Table of elastic constant C33, elastic constant C11, volume per atom and longitudinal speed of sound, crystals that contain tellurium

Set: 6 crystals that contain tellurium. Quantities: elastic constant C33, elastic constant C11, volume per atom and longitudinal speed of sound. Source: PBE calculations in the unnamed plane-wave code.

| crystal | structure | C33 (GPa) | C11 (GPa) | volume per atom (Å³) | longitudinal speed of sound (km/s) |
|---|---|---|---|---|---|
| Mg2Zn3Te3Se2 | R3m | 79.83 | 72.3 | 28.64 | 3.874 |
| Cd6TeSe5 | P3m1 | 70.21 | 61.8 | 30.80 | 3.365 |
| Cd3Te2Se | P3m1 | 63.71 | 59.4 | 34.01 | 3.199 |
| MgHgTeSe | P3m1 | 59.87 | 59.2 | 31.89 | 3.135 |
| ZnCd3Te2Se2 | P3m1 | 74.26 | 56.1 | 31.34 | 3.277 |
| AgInTe2 | I-42d | 47.41 | 47.6 | 35.05 | 3.104 |

The volume per atom is largest for AgInTe2 and smallest for Mg2Zn3Te3Se2. The two values are 35.05 Å³ and 28.64 Å³. A higher longitudinal speed of sound usually goes with a smaller volume per atom in this table. Not all pairs follow the trend. Cd3Te2Se has a higher longitudinal speed of sound than MgHgTeSe (3.199 km/s vs. 3.135 km/s). Its volume per atom is larger, though: 34.01 Å³ vs. 31.89 Å³.